# Computed density of states near the Fermi level, volume per atom and maximum zone-centre phonon frequency without LO shift for crystals of space group R-3m that contain carbon

For 9 crystals of space group R-3m that contain carbon, I ran HSE06 calculations in the unnamed code and collected the density of states near the Fermi level, volume per atom and maximum zone-centre phonon frequency without LO shift in the table below.

```
crystal  DOS within 0.2 eV of the Fermi level (states/eV per atom)  volume per atom (Å³)  max. phonon at Γ, no LO shift (cm⁻¹)
TiVC2                                                        0.318                 9.262                                775.03
V2AlC                                                        0.650                11.860                                732.20
HfTiC2                                                       0.100                11.252                                731.50
V2GaC                                                        0.418                11.729                                726.99
ZrTiC2                                                       0.105                11.450                                713.99
Ti2GaC                                                       0.254                13.490                                669.26
Hf2AlC                                                       0.203                16.608                                615.29
Hf2GaC                                                       0.230                16.259                                610.14
In4C3                                                        0.013                16.797                                554.81
```

There is a tendency for the maximum zone-centre phonon frequency without LO shift to be lower where the volume per atom is larger. V2AlC has a larger volume per atom than ZrTiC2 (11.860 Å³ vs. 11.450 Å³), yet the maximum zone-centre phonon frequency without LO shift of V2AlC is higher: 732.20 cm⁻¹ vs. 713.99 cm⁻¹.